Calculated volume per atom and Young's modulus for crystals that contain tin

For 14 crystals that contain tin we calculated the volume per atom and Young's modulus with PBEsol, using VASP 6.6.1, and the results are collected in the following table. The mean atomic mass in the table is not a result of the calculations. It follows directly from the formula.

```
crystal     structure  volume per atom (Å³)  Young's modulus (GPa)  mean atomic mass (u)
SiSn2N4        spinel                 11.41                    357                  45.9
SiGe2SnO8        Immm                  9.74                    299                  35.0
GeSnO4        P-42_1m                 10.78                    269                  42.6
MnRu2Sn       Heusler                 14.54                    257                  93.9
BaSrTiSnO6       Pmmm                 13.00                    252                  48.8
KYSn2O6        P4/mmm                 13.04                    225                  46.1
Mg4TiSnO8        P2/m                 10.65                    225                  28.0
Co2NiSn        P4/mmm                 12.40                    218                  73.8
MgNi2Sn       Heusler                 14.14                    142                  65.1
Si5Sn2C          Cmm2                 20.19                    112                  48.7
Sn4Te3Se        Pm-3m                 29.83                     72                 117.1
PtSnTe4          P2/m                 26.95                     57                 137.4
KSnAs          P6_3mc                 30.95                     42                  77.6
Sn2SbCl         P-6m2                 29.40                     34                  98.7
```

On the whole, the Young's modulus goes down as the volume per atom goes up: where the volume per atom is larger, the Young's modulus tends to be lower. The tendency does not hold everywhere. Compare MnRu2Sn and Co2NiSn: the volume per atom is 14.54 Å³ for MnRu2Sn and 12.40 Å³ for Co2NiSn, while the Young's modulus is 257 GPa for MnRu2Sn and 218 GPa for Co2NiSn, so the Young's modulus of MnRu2Sn is higher.